## Results for crystals that contain barium: mean nearest-neighbour distance, density and minimum direct gap

The table below lists the mean nearest-neighbour distance, density and minimum direct gap of 9 crystals that contain barium, as calculated with r2SCAN in VASP. Unlike the other columns, the mean atomic mass derives from the chemical formula alone.

```
crystal      structure  mean nearest-neighbour distance (Å)  density (g/cm³)  mean atomic mass (u)  minimum direct gap (eV)
Ba2AuN             R3m                               2.9278            7.181                121.41                     1.06
BaMg2AsP          P3m1                               2.7762            3.728                 58.37                     2.08
BaH2          P6_3/mmc                               2.6957            4.539                 46.45                     3.29
Ba3SrBi2O9       P-3m1                               2.2861            7.043                 70.77                     0.75
BaHfN2          P4/nmm                               2.2277            8.003                 85.96                     1.69
KBaHfNbO6        F-43m                               2.1875            6.620                 54.38                     2.88
BaSrScSbO6          R3                               2.1507            5.975                 48.77                     4.34
BaGeO3      P2_12_12_1                               1.9257            5.018                 51.59                     4.40
Ba3AsPO8           R3m                               1.8623            5.400                 49.68                     5.41
```

The data indicate that minimum direct gap and mean atomic mass tend to move in opposite directions. A larger minimum direct gap is mostly accompanied by a lower mean atomic mass. The tendency is not followed by BaGeO3 and BaH2. Here BaGeO3 has the larger minimum direct gap, 4.40 eV compared with 3.29 eV, while its mean atomic mass of 51.59 u is higher than the value of 46.45 u for BaH2.

Averaged over the 5 crystals that contain oxygen, the minimum direct gap is 3.56 eV. For the others, the average is 2.03 eV. Of the crystals in the table, Ba3AsPO8 has the largest minimum direct gap, at 5.41 eV, and Ba3SrBi2O9 has the smallest, at 0.75 eV.